Here we collect the bulk modulus, shear modulus and density of 9 elemental crystals. Every value was calculated with optB88-vdW, using VASP 6.6.1.

```
crystal        bulk modulus (GPa)  shear modulus (GPa)  density (g/cm³)
Ti (fcc)                    112.2                35.88            4.674
Ge (P4_32_12)                51.5                41.22            5.473
Zr (fcc)                     93.3                31.59            6.610
Cu (fcc)                    140.2                47.66            8.854
Ni (fcc)                    199.4                89.19            9.020
Mo (bcc)                    259.7               113.19           10.062
Rh (fcc)                    260.3               151.55           12.165
Ta (bcc)                    200.6                65.09           16.524
Au (fcc)                    143.8                16.93           18.173
```

On the whole, crystals with a higher bulk modulus also have a higher density, though not every pair follows this. Not every crystal fits, though. Mo has a higher bulk modulus than Au (259.7 GPa against 143.8 GPa), yet a lower density (10.062 g/cm³ against 18.173 g/cm³).